Crystals of space group Cmmm that contain oxygen and their calculated density, lattice parameter a and formation energy

Listed below are the density, lattice parameter a and formation energy of 10 crystals of space group Cmmm that contain oxygen, as calculated in VASP with SCAN. It should be kept in mind that the mean atomic mass follows from the formula and is therefore not an outcome of the calculations.

| crystal | density (g/cm³) | mean atomic mass (u) | a (Å) | formation energy (eV/atom) |
|---|---|---|---|---|
| TiCO4 | 4.217 | 20.6 | 5.9936 | -1.135 |
| SiGeO4 | 5.345 | 27.5 | 6.0411 | -2.392 |
| TiGeO4 | 5.157 | 30.7 | 6.3778 | -2.637 |
| SnSiO4 | 5.936 | 35.1 | 6.2387 | -2.309 |
| GeSnO4 | 6.610 | 42.6 | 6.4325 | -1.826 |
| AlWO4 | 7.739 | 45.8 | 6.3201 | -2.693 |
| LaNbO4 | 5.585 | 49.3 | 7.2213 | -3.239 |
| TiPbO4 | 7.270 | 53.2 | 6.7835 | -2.125 |
| LuNbO4 | 7.212 | 55.3 | 6.8346 | -3.362 |
| RuWO4 | 8.921 | 58.2 | 6.7435 | -1.688 |

The largest lattice parameter a in the table belongs to LaNbO4, at 7.2213 Å, while the smallest is that of TiCO4, at 5.9936 Å. In most cases, a higher mean atomic mass is accompanied by a larger lattice parameter a. RuWO4 departs from this tendency: its mean atomic mass is higher than that of LaNbO4 (58.2 u against 49.3 u), yet its lattice parameter a is smaller (6.7435 Å against 7.2213 Å).